We calculated the band gap and electron affinity for 14 films with (11-20) faces and collected the results in the table below. The method was HSE06, and the program was VASP 6.6.1. Before these calculations, the crystal structures had been relaxed with PBE.

| crystal | crystal structure | film | band gap (eV) | electron affinity (eV) |
|---|---|---|---|---|
| Al2AsP(11-20) | R3m | 6.0 Å | 1.0 | 4.925 |
| CrCuS2(11-20) | R3m | 7.0 Å | 0.9 | 4.868 |
| Al2SbAs(11-20) | R3m | 6.3 Å | 0.7 | 4.822 |
| RhAgO2(11-20) | R-3m | 9.3 Å | 1.3 | 4.095 |
| Al3As2P(11-20) | P3m1 | 8.0 Å | 1.9 | 4.043 |
| GaInSb2(11-20) | R3m | 11.4 Å | 1.0 | 3.878 |
| Pb2TeSe(11-20) | R-3m | 9.0 Å | 1.6 | 3.597 |
| Al2GaSb3(11-20) | P3m1 | 4.4 Å | 1.9 | 3.531 |
| Al4SbAsP2(11-20) | R3m | 4.1 Å | 2.6 | 3.480 |
| MnCdS2(11-20) | R3m | 4.1 Å | 2.4 | 3.457 |
| Mg4TeSe3(11-20) | R3m | 8.7 Å | 3.2 | 3.239 |
| Ca2TeSe(11-20) | R-3m | 4.4 Å | 3.1 | 2.294 |
| YAlN2(11-20) | R3m | 6.8 Å | 2.3 | 1.867 |
| LaLuO3(11-20) | P3m1 | 7.5 Å | 3.9 | 1.196 |

The band gap and the electron affinity tended to move in opposite directions. Crystals whose band gap was larger mostly had an electron affinity that was smaller. The trend did not hold for every pair. Al2AsP(11-20) had the larger band gap (1.0 eV against 0.7 eV), yet its electron affinity (4.925 eV) was larger than that of Al2SbAs(11-20) (4.822 eV).